The following table holds calculated maximum gap near the Fermi level and maximum atomic spin moment for 6 point defects in crystals that contain aluminium. The calculations used r2SCAN+D3(BJ) and were run in GPAW 26.7.0. The geometries come from an earlier relaxation with PBEsol.

| crystal | crystal structure | defect | max. gap near the Fermi level (eV) | max. spin moment of an atom (μB) |
|---|---|---|---|---|
| Al3InO6 | R3 | Cd-doped, cell of 40 atoms | 3.9 | 0.085 |
| LiAlO2 | R-3m | Pb-doped, −0.75% biaxial strain in the (0001) plane, cell of 28 atoms | 3.2 | 0.264 |
| Al2AsP | R3m | As vacancy, +4.5% biaxial strain in the (0001) plane, cell of 27 atoms | 1.2 | 0.067 |
| Al2SeS | – | 12.5% Cd, sheet | 1.6 | 0.095 |
| AlH3 | Pnnm | 8.33% Ge | 2.1 | 0.164 |
| AlGaInN3 | P3m1 | In vacancy (site 2 of 2), cell of 35 atoms | 0.3 | 0.291 |

Of the crystals in the table, the In vacancy in AlGaInN3 has the largest maximum atomic spin moment, 0.291 μB, and the As vacancy in Al2AsP the smallest maximum atomic spin moment, 0.067 μB. In this table, the maximum gap near the Fermi level and the maximum atomic spin moment are not related in any clear way.